The values below were calculated, not measured. They cover band gaps for 11 crystals of space group I-42m and were obtained with r2SCAN in GPAW. Before these calculations, the structures had been relaxed with PBEsol. The mean atomic mass needed no calculation beyond the formula.

| crystal | mean atomic mass (u) | band gap (eV) |
|---|---|---|
| ZnAg2SnS4 | 66 | 0.56 |
| NaTi2BiO6 | 42 | 2.59 |
| NaLaTi2O6 | 35 | 2.55 |
| TiCu4S4 | 48 | 1.60 |
| ZnAu2GeS4 | 83 | 0.00 |
| GaCu2AgTe4 | 102 | 0.00 |
| Zr3GeO8 | 40 | 4.67 |
| GeSn3O8 | 46 | 1.76 |
| ZnAg2SnTe4 | 114 | 0.00 |
| KLaTi2O6 | 37 | 2.41 |
| Al4As3P | 45 | 1.71 |

- Crystals that contain oxygen, 5 in all, averaged 2.80 eV in band gap, against 0.65 eV for the remaining ones.
- A tendency showed between mean atomic mass and band gap: as one rose, the other mostly fell.
- Against this tendency, NaTi2BiO6 had a higher mean atomic mass than KLaTi2O6 (42 u and 37 u) but a larger band gap (2.59 eV and 2.41 eV).